Using VASP with r2SCAN+rVV10, the effective hole mass and band gap were calculated for 9 crystals of four elements, and the results are gathered in the table. The structures used here come from a prior relaxation with r2SCAN. Note on the columns: the mean atomic mass is derived from the formula, not from the calculations.

| crystal | structure | mean atomic mass (u) | hole mass (mₑ) | band gap (eV) |
|---|---|---|---|---|
| In6SbAsP4 | C222 | 84.12 | 0.10 | 0.4 |
| TaSn2BiO6 | R-3 | 72.33 | 0.57 | 2.2 |
| TiSnPb2O6 | R3m | 67.70 | 0.77 | 2.9 |
| K2AgSbS4 | Fddd | 54.51 | 1.56 | 1.9 |
| LaAl2BiO6 | P4_2/mcm | 49.78 | 1.13 | 3.3 |
| K2VAgS4 | Fddd | 45.66 | 1.23 | 1.5 |
| La2LuAl3O9 | P-3m1 | 45.18 | 0.85 | 3.8 |
| BaZrAl2O6 | P2_1/c | 37.85 | 1.50 | 4.6 |
| SiGeSnO6 | P1 | 35.05 | 3.69 | 3.7 |

In this set the mean atomic mass and the effective hole mass pull in opposite directions: where the mean atomic mass is higher, the effective hole mass is mostly smaller. Not every crystal follows this pattern. Compare K2AgSbS4 and La2LuAl3O9, whose mean atomic mass values are 54.51 u and 45.18 u, respectively. Although the mean atomic mass of K2AgSbS4 is higher, its effective hole mass (1.56 mₑ) is larger than that of La2LuAl3O9 (0.85 mₑ). Among these crystals, SiGeSnO6 has the largest effective hole mass at 3.69 mₑ, while In6SbAsP4 has the smallest at 0.10 mₑ.